Below are minimum direct gaps for 19 crystals of three elements. The values come from PBE+D3(BJ) calculations run in GPAW 26.7.0. The crystal structures were relaxed beforehand with PBE. No calculation went into the mean atomic mass. It is taken from the formula.

```
crystal            mean atomic mass (u)  minimum direct gap (eV)
AlBiO4 (P3_121)                    50.0                      1.3
Cd2SeS (P-4m2)                     84.0                      0.7
Ga2SeS (Pmn2_1)                    62.6                      1.6
Al2SeS (Pmn2_1)                    41.2                      1.8
Al2GaN3 (Immm)                     27.6                      2.7
Zn2CdS3 (Imm2)                     56.6                      1.5
MgGeO3 (I4/mcm)                    29.0                      2.2
Cs2SnI6 (Fm-3m)                   127.3                      0.3
CsPbI3 (P4/mbm)                   144.2                      1.5
SrSb2O6 (P-31m)                    47.5                      3.1
Cs2PbCl6 (Fm-3m)                   76.2                      1.4
NaBiS2 (Fdd2)                      74.0                      1.3
ZnCd2Te3 (P6_3mc)                 112.2                      0.6
BiSbSe3 (Pnma)                    113.5                      1.0
LiBeP (P4/nmm)                     15.6                      1.6
Rb2BrF (P4/mbm)                    67.5                      3.6
AgNO3 (R-3c)                       34.0                      1.9
Be2TeSe (P-4m2)                    56.1                      1.9
LiZnSb (P6_3mc)                    64.7                      0.4
```

Mostly, the mean atomic mass is lower in crystals whose minimum direct gap is larger. CsPbI3 and LiZnSb go against this. CsPbI3 has the larger minimum direct gap (1.5 eV against 0.4 eV), yet its mean atomic mass is higher: 144.2 u against 64.7 u.

Rb2BrF has the largest minimum direct gap in the table, 3.6 eV. Cs2SnI6 has the smallest, 0.3 eV. Split the table into the 3 crystals that contain zinc and the rest. The mean minimum direct gap is 0.8 eV in the first group and 1.7 eV in the second.